The formation energy, mean nearest-neighbour distance and density in this table rest on calculations with SevenNet-l3i5+D3(BJ) in SevenNet 0.13.0 and cover 13 crystals that contain bismuth. The mean atomic mass listed here derives from the formula and needs no calculation. These calculations say nothing about whether every crystal listed here can be made, and some are known only on paper.

```
crystal      structure  formation energy (eV/atom)  mean nearest-neighbour distance (Å)  mean atomic mass (u)  density (g/cm³)
LiBiO3            R-3c                       -1.27                               1.9465                 52.78             7.18
LaBiTe2O        P4/nmm                       -1.59                               2.7343                123.82             7.28
KBiS2             R-3m                       -0.95                               2.9199                 78.05             4.87
BiSb3Te4S2          Cm                       -0.26                               2.9224                114.88             6.60
ScBiO3             R3m                       -2.35                               2.1388                 60.39             6.82
AlBiO3             R3c                       -2.20                               1.9824                 56.79             8.56
BiOF            P4/nmm                       -1.92                               2.4350                 81.33             9.26
Bi4Te2SeS3          Pm                       -0.33                               2.8538                126.63             7.33
CuBiSCl2          Cmcm                       -0.70                               2.5547                 75.10             5.92
Bi2Sb4Te8Se         Cm                       -0.19                               2.9946                133.65             7.03
Li9Bi2Sb          Immm                       -0.62                               2.8004                 50.18             4.80
MnBi2Te2Se2       R-3m                       -0.33                               2.9024                126.58             7.51
GeSnBi2O7         Imma                       -1.56                               2.0552                 65.57             8.38
```

A higher formation energy generally goes along with a larger mean nearest-neighbour distance in this table, although the trend is not strict. One exception involves LiBiO3 and ScBiO3. The formation energy of LiBiO3 (-1.27 eV/atom) exceeds that of ScBiO3 (-2.35 eV/atom), while its mean nearest-neighbour distance (1.9465 Å) is smaller than that of ScBiO3 (2.1388 Å).